**Calculated maximum zone-centre phonon frequency without LO shift, elastic constant C12, Debye temperature and volume per atom of crystals of space group P4/mmm**

Calculations with MACE-MPA-0 in MACE give the maximum zone-centre phonon frequency without LO shift, elastic constant C12, Debye temperature and volume per atom for the 17 crystals of space group P4/mmm in the table below.

```
crystal    max. phonon at Γ, no LO shift (cm⁻¹)  C12 (GPa)  elastic Debye temperature (K)  volume per atom (Å³)
TiTaCN                                      475      250.1                          632.5                 10.34
CuRu                                        220      207.3                          341.9                 12.99
Nb2FeRu                                     224      181.1                          290.5                 15.35
Mn2Ni9Pt                                    254      154.4                          454.9                 11.70
HfRu2Ge                                     229      149.1                          378.9                 15.30
Ta3Cr5                                      262      142.4                          367.7                 14.23
TaAlCo2                                     311      140.5                          366.3                 12.99
TiNi2W                                      187      140.4                          358.9                 13.30
HfMoSi4                                     376      136.2                          562.0                 14.36
TaCo2Ag                                     237      115.7                          358.5                 13.66
BaZr2PbO6                                   725       94.4                          450.5                 15.17
CoRuSn4                                     169       77.0                          228.8                 20.49
InAgO                                       248       75.3                          122.9                 17.28
AlCoBi2O6                                   609       65.6                          455.6                 11.13
In2Ag3Sn                                    103       45.8                           91.4                 21.69
NaAs                                        184       24.3                          285.8                 20.70
LaMg2Mn                                     206       18.4                          261.3                 23.48
```

The Debye temperature ranges from 91.4 K for In2Ag3Sn up to 632.5 K for TiTaCN. On the whole, the maximum zone-centre phonon frequency without LO shift is higher where the Debye temperature is higher, although this is a tendency and not a strict rule. TiNi2W and InAgO go against this. Although TiNi2W has the higher Debye temperature of the two (358.9 K and 122.9 K), its maximum zone-centre phonon frequency without LO shift of 187 cm⁻¹ is lower than the 248 cm⁻¹ of InAgO. Although Mn2Ni9Pt and AlCoBi2O6 are nearly equal in Debye temperature, at 454.9 K and 455.6 K, they differ clearly in maximum zone-centre phonon frequency without LO shift, at 254 cm⁻¹ and 609 cm⁻¹.